We calculated the lattice parameter a and density for 8 crystals with the wurtzite structure with r2SCAN in GPAW, and the results are listed below. The mean atomic mass is worked out from the formula, not from the calculations.

```
crystal	a (Å)	mean atomic mass (u)	density (g/cm³)
GeSe	4.7502	76	4.43
MgTe	4.5759	76	3.73
InS	3.9283	73	4.45
RuAs	3.8131	88	7.27
CdO	3.6531	64	6.56
TaAs	3.4198	128	10.20
NbN	3.1721	53	6.81
TaN	3.1364	97	12.50
```

Of all the crystals in the table, GeSe has the largest lattice parameter a, 4.7502 Å, and TaN has the smallest, 3.1364 Å. There is a tendency here: a higher density usually goes along with a smaller lattice parameter a. The trend is not followed by GeSe and MgTe. The density of GeSe is higher (4.43 g/cm³, against 3.73 g/cm³ for MgTe), while the lattice parameter a of GeSe, at 4.7502 Å, is larger than the 4.5759 Å of MgTe.